Density and elastic constant C13 of crystals of space group P4/mmm

Entries: 17 crystals of space group P4/mmm. For each, density and elastic constant C13 as calculated with PBEsol (unnamed code).

```
crystal    density (g/cm³)  C13 (GPa)
InNiAu2              14.64        141
In4CuPd               8.32         59
Cs2PtI4               4.73          6
ZrHfSiC               8.22         59
InMo3                10.04        150
Al5Fe3                5.13        112
Lu5Y2GaN8             9.83         91
InCuAu2              14.32        135
Zr2AsN                7.02         57
NiCu2Pt              13.09        185
Ca3HgO4               5.83         76
NbAl                  6.06        111
TaAl6W                7.18         74
Ta3Co2Cu             14.37        185
KScNb2O6              4.88         93
Ca2ZrTiO6             4.17         85
TiAlW2               11.91        123
```

Of all entries, InNiAu2 has the highest density and Ca2ZrTiO6 the lowest (14.64 g/cm³ and 4.17 g/cm³). Where the elastic constant C13 is higher, the density is mostly higher too. Counterexample: elastic constant C13 of Al5Fe3 is higher than that of In4CuPd (112 GPa, 59 GPa), yet the density of Al5Fe3 is lower (5.13 g/cm³, 8.32 g/cm³). One more deviation concerns KScNb2O6 and ZrHfSiC. Of the two, KScNb2O6 has the higher elastic constant C13, 93 GPa to 59 GPa. Its density (4.88 g/cm³) is nevertheless lower than that of ZrHfSiC (8.22 g/cm³).